**Density and lattice parameter a of crystals of space group I-42m that contain tellurium**

Listed below are the density and lattice parameter a of 7 crystals of space group I-42m that contain tellurium, as calculated with SevenNet-0 in SevenNet. Of the listed quantities, only the mean atomic mass is not a calculated result, since the formula fixes it.

| crystal | density (g/cm³) | a (Å) | mean atomic mass (u) |
|---|---|---|---|
| Cu2HgSiTe4 | 6.27 | 6.250 | 108.3 |
| Li2HgSiTe4 | 5.05 | 6.271 | 94.1 |
| CdCu2SnTe4 | 5.81 | 6.332 | 108.6 |
| Zn2InAgTe4 | 5.56 | 6.371 | 108.0 |
| Ag2HgSiTe4 | 6.10 | 6.379 | 119.4 |
| Au2HgSiTe4 | 7.35 | 6.414 | 141.6 |
| Tl2CdSnTe4 | 6.89 | 8.692 | 143.8 |

A larger lattice parameter a usually goes with a higher mean atomic mass in this table, with some exceptions. For Li2HgSiTe4 and Cu2HgSiTe4 the tendency is reversed: lattice parameter a 6.271 Å against 6.250 Å, mean atomic mass 94.1 u against 108.3 u, so Li2HgSiTe4 has the larger lattice parameter a but the lower mean atomic mass. The largest lattice parameter a in the table belongs to Tl2CdSnTe4, at 8.692 Å, and the smallest to Cu2HgSiTe4, at 6.250 Å.